**Table of band gap and mean nearest-neighbour distance, crystals that contain zinc**

For 12 crystals that contain zinc, the band gap and mean nearest-neighbour distance were calculated with PBE+D3 using SIESTA. The results are collected in the following table. The mean atomic mass is derived from the formula alone and does not come from the calculations. Calculations of this kind do not establish whether all of these crystals can be made, and some of them exist only on paper.

| crystal | mean atomic mass (u) | band gap (eV) | mean nearest-neighbour distance (Å) |
|---|---|---|---|
| ZnHg4Se5 (I-4m2) | 126.26 | 0.000 | 2.64 |
| Ba2ZnHgO4 (P4/mmm) | 75.58 | 0.000 | 2.19 |
| MgZn2CdO4 (P4/mmm) | 41.43 | 0.208 | 2.12 |
| LiZnSb (P6_3mc) | 64.69 | 0.254 | 2.75 |
| ZnCdP4 (F222) | 50.28 | 0.773 | 2.33 |
| ZnCdSeS (P3m1) | 72.21 | 0.814 | 2.44 |
| ZnGeP2 (Pna2_1) | 49.99 | 1.000 | 2.35 |
| Zn6TeSeS4 (R3) | 60.59 | 1.573 | 2.38 |
| MgZn3Se4 (Cm) | 67.04 | 1.664 | 2.49 |
| MgZnO2 (R-3m) | 30.42 | 2.577 | 2.12 |
| MgZnSiO4 (Imma) | 25.97 | 3.065 | 1.80 |
| MgZnSiGeO6 (R3) | 28.64 | 3.309 | 1.87 |

On the whole, the mean nearest-neighbour distance is larger where the mean atomic mass is higher, though the tendency is not strict. Ba2ZnHgO4 and LiZnSb run against this tendency. Ba2ZnHgO4 has the higher mean atomic mass of the two (75.58 u against 64.69 u), yet its mean nearest-neighbour distance is smaller (2.19 Å against 2.75 Å). LiZnSb shows the largest mean nearest-neighbour distance, 2.75 Å, whereas MgZnSiO4 shows the smallest, 1.80 Å.